None of the values below were measured. The band gap and net spin moment per atom of these 6 crystals of space group Pmm2 were calculated with r2SCAN in VASP. The atoms sit where a prior relaxation with rev-vdW-DF2 placed them. Mean atomic mass comes straight from the formula rather than from the calculations.

```
crystal     band gap (eV)  net moment per atom (μB)  mean atomic mass (u)
Cr4S3Cl4O             0.5                      1.00                 38.50
TiMnBr2O2             0.3                      0.83                 49.10
Cr4S3Br4O             0.5                      1.00                 53.31
Cr4Te3Cl4O            0.0                      1.07                 62.38
Cr4S3I4O              0.4                      1.00                 68.98
Cr2SbIBr2             0.0                      1.10                 85.41
```

Where the net spin moment per atom is larger, the mean atomic mass is mostly higher too. The tendency has exceptions, among them Cr4S3Cl4O and TiMnBr2O2. Although the net spin moment per atom of Cr4S3Cl4O is larger, at 1.00 μB against 0.83 μB, its mean atomic mass is lower: 38.50 u against 49.10 u. Cr2SbIBr2 tops the list for net spin moment per atom with 1.10 μB, while TiMnBr2O2 comes last with 0.83 μB.

Calculations of this kind cannot tell whether all of these crystals can actually be made, and some of them exist only on paper.